Computed minimum direct gaps for a set of crystals of space group R3

For 10 crystals of space group R3 we collect here the minimum direct gaps, obtained from calculations with mBJ in VASP 6.6.1. The crystal structures had been relaxed beforehand with PBE. Unlike the other columns, the mean atomic mass is not calculated but read off from the formula.

\begin{tabular}{lrr}
\hline
crystal & minimum direct gap (eV) & mean atomic mass (u) \\
\hline
LiTa2HO6 & 4.84 & 47 \\
GaIn2BiSe6 & 1.45 & 98 \\
ScGa2InO6 & 4.63 & 40 \\
Li2HfWS6 & 1.10 & 57 \\
MgGeSn2O6 & 2.78 & 43 \\
Mg2TiGeO6 & 4.44 & 27 \\
ZrHfCd2O6 & 4.44 & 59 \\
GaIn2BiS6 & 2.16 & 70 \\
In6SbAs4P & 0.43 & 95 \\
GaIn2BiO6 & 3.41 & 60 \\
\hline
\end{tabular}

As a rule, crystals with a larger minimum direct gap tend to have a lower mean atomic mass, though the tendency is not strict. One exception is LiTa2HO6: its minimum direct gap of 4.84 eV is larger than that of Mg2TiGeO6 (4.44 eV), but its mean atomic mass, 47 u, is higher than the 27 u of Mg2TiGeO6. A clear group trend appears in GaIn2BiO6 3.41 eV, GaIn2BiS6 2.16 eV, GaIn2BiSe6 1.45 eV, where the minimum direct gap decreases step by step as one element moves down its group.